### Calculated mean nearest-neighbour distance and band gap of crystals that contain magnesium

For 10 crystals that contain magnesium, the mean nearest-neighbour distance and band gap given below were obtained from PBEsol calculations carried out in Quantum ESPRESSO 7.5.

| crystal | mean nearest-neighbour distance (Å) | band gap (eV) |
|---|---|---|
| Mg3BiSb (C2/m) | 2.8946 | 0.00 |
| Ca2MgPN (P4/mmm) | 2.3909 | 0.00 |
| Mg2Sb (antifluorite) | 2.9655 | 0.00 |
| MgCdAsI (R3m) | 2.6314 | 0.00 |
| Mg3Al5 (Amm2) | 2.8845 | 0.00 |
| MgTiN2 (R-3m) | 2.1020 | 0.29 |
| MgCd4Te2Se3 (R3m) | 2.6664 | 0.29 |
| Mg2ZnCd2O5 (Cm) | 2.0149 | 0.82 |
| MgGeP2 (I-42d) | 2.3799 | 1.29 |
| Rb2MgZnF6 (P4/mmm) | 2.2026 | 4.50 |

Band gap and mean nearest-neighbour distance are negatively correlated in this set: crystals whose band gap is larger mostly have a smaller mean nearest-neighbour distance. MgCd4Te2Se3 and Ca2MgPN run counter to this tendency. With 0.29 eV, MgCd4Te2Se3 has a larger band gap than Ca2MgPN with 0.00 eV, but a larger mean nearest-neighbour distance: 2.6664 Å compared with 2.3909 Å. The mean nearest-neighbour distance ranges from 2.0149 Å for Mg2ZnCd2O5 to 2.9655 Å for Mg2Sb.